The surface energy and mean nearest-neighbour distance tabulated here were calculated for 14 films that contain oxygen. The calculations used PET-OMAD-S+D3(BJ) and were run in UPET.

```
crystal,crystal structure,film,surface energy (J/m²),mean nearest-neighbour distance (Å)
HfTiO4(010),P2_12_12,5.1 Å,1.543,1.85
GeO2(0001),P3_221,9.5 Å,1.031,1.74
HfO2(110),Pca2_1,7.2 Å,2.067,2.01
YNbO4(010),C2/c,5.5 Å,1.644,1.90
Mg2Sn3O8(100),C2/m,4.9 Å,0.905,1.97
Cu2O(111),Pn-3m,4.9 Å,1.270,1.82
SrCaTi2O6(100),I-42m,10.8 Å,1.491,1.97
Y2O3(0001),R-3c,10.0 Å,1.875,2.15
TaVO5(010),P2_1/m,9.3 Å,0.955,1.79
In2O3(10-11),R-3c,9.2 Å,1.932,2.06
TiO2(110),rutile,13.1 Å,0.962,1.86
Mg3ZnO4(11-20),R-3m,7.5 Å,2.652,2.03
ZrO2(010),P2_1/c,5.2 Å,2.944,1.97
AlInO3(10-10),P6_3/mmc,11.3 Å,1.482,1.91
```

At 2.15 Å, the mean nearest-neighbour distance of Y2O3(0001) exceeds that of every other entry, and at 1.74 Å, the mean nearest-neighbour distance of GeO2(0001) is below all the rest. On balance, a larger mean nearest-neighbour distance goes with a higher surface energy in this set. One departure from the trend involves Mg2Sn3O8(100) and HfTiO4(010). The mean nearest-neighbour distance is 1.97 Å for Mg2Sn3O8(100) and 1.85 Å for HfTiO4(010), whereas the surface energy is 0.905 J/m² and 1.543 J/m² respectively, so the surface energy of Mg2Sn3O8(100) is lower despite its larger mean nearest-neighbour distance. Likewise, Y2O3(0001) has a larger mean nearest-neighbour distance than ZrO2(010) (2.15 Å and 1.97 Å respectively), whereas its surface energy, at 1.875 J/m², is lower than that of ZrO2(010), at 2.944 J/m².